# Results for crystals of space group C2/m: net spin moment per atom and band gap on the k-point mesh

For 10 crystals of space group C2/m, the net spin moment per atom and band gap on the k-point mesh were calculated with r2SCAN, using VASP. The results are collected in the following table. The calculations started from structures that had already been relaxed with PBE+U. Gaps under 0.1 eV are given as zero.

| crystal | net moment per atom (μB) | gap on the k-point mesh (eV) |
|---|---|---|
| SrCr2F8 | 0.00 | 1.87 |
| KCoW2O8 | 0.00 | 0.96 |
| Ba2Ni3F10 | 0.00 | 3.17 |
| Cs2CoSe2O6 | 0.00 | 1.84 |
| NaV4O10 | 0.07 | 0.00 |
| Co5Cu3O8 | 0.12 | 0.49 |
| Cs2LiCo3F12 | 0.22 | 1.24 |
| Li3Mn4CoO8 | 0.26 | 0.00 |
| Rb2Nb4Fe2O13 | 0.38 | 0.13 |
| FeReO4 | 0.67 | 0.00 |

The band gap on the k-point mesh and the net spin moment per atom largely ran against each other: a larger band gap on the k-point mesh usually came with a smaller net spin moment per atom. This did not hold for Cs2LiCo3F12 and NaV4O10. The band gap on the k-point mesh of Cs2LiCo3F12 was larger (1.24 eV against 0.00 eV), while its net spin moment per atom was larger (0.22 μB against 0.07 μB).

Not all of these crystals were necessarily possible to make. The calculations did not decide this, and some existed only on paper.